Ionisation energy, minimum direct gap and electron affinity of films with (11-20) faces

To get a feel for how such data can be read, we start from a table of 10 films with (11-20) faces. Their ionisation energy, minimum direct gap and electron affinity were calculated with r2SCAN in VASP. It is important to know that the atomic positions and cell shapes came from an earlier relaxation with PBEsol.

| crystal | crystal structure | film | ionisation energy (eV) | minimum direct gap (eV) | electron affinity (eV) |
|---|---|---|---|---|---|
| Mg3TeSeS(11-20) | P3m1 | 8.5 Å | 6.0 | 2.93 | 3.08 |
| Al3In2As5(11-20) | R3m | 8.3 Å | 5.4 | 1.75 | 4.03 |
| Ga2AsP(11-20) | R3m | 7.8 Å | 5.4 | 1.93 | 4.04 |
| KNaI2(11-20) | R-3m | 9.4 Å | 5.8 | 4.18 | 1.62 |
| In3As2P(11-20) | P3m1 | 8.5 Å | 5.2 | 1.35 | 3.90 |
| Mg2Zn2SeS3(11-20) | P3m1 | 9.8 Å | 6.2 | 3.13 | 3.08 |
| Al2AsP(11-20) | R3m | 9.9 Å | 5.8 | 1.53 | 4.62 |
| ScGaN2(11-20) | P3m1 | 10.1 Å | 4.5 | 2.33 | 2.18 |
| Al5As2P3(11-20) | R3m | 5.9 Å | 5.7 | 0.60 | 5.13 |
| GaInN2(11-20) | – | 7 Å, Ga at the surface | 5.9 | 1.21 | 4.69 |

In most cases, the crystal with the larger electron affinity of a pair is also the one whose minimum direct gap is smaller, so one property tends to fall as the other rises. Not every pair follows the trend, however. Ga2AsP(11-20) has a larger electron affinity than In3As2P(11-20), with 4.04 eV compared with 3.90 eV, but its minimum direct gap of 1.93 eV is larger than the 1.35 eV of In3As2P(11-20). Among the crystals listed, 5 contain arsenic. Their minimum direct gap averages 1.43 eV, compared with 2.76 eV for the others.